Effective hole mass, lattice parameter a and band gap across crystals with the wurtzite structure

For 6 crystals with the wurtzite structure, effective hole mass, lattice parameter a and band gap were calculated with SCAN, using VASP. The results are tabulated below.

```
crystal,hole mass (mₑ),a (Å),band gap (eV)
SiGe,0.190,3.9055,0.66
BP,0.356,3.1804,1.23
CdS,0.391,4.1550,1.56
GaN,0.420,3.1860,2.23
ZnS,0.473,3.7913,2.78
MgS,0.709,4.0119,4.18
```

Lattice parameter a is largest for CdS, at 4.1550 Å, and smallest for BP, at 3.1804 Å. Sorting by band gap gives no recognisable pattern in lattice parameter a. For the 3 crystals that contain sulfur, the mean lattice parameter a comes to 3.9861 Å. The other crystals give 3.4240 Å.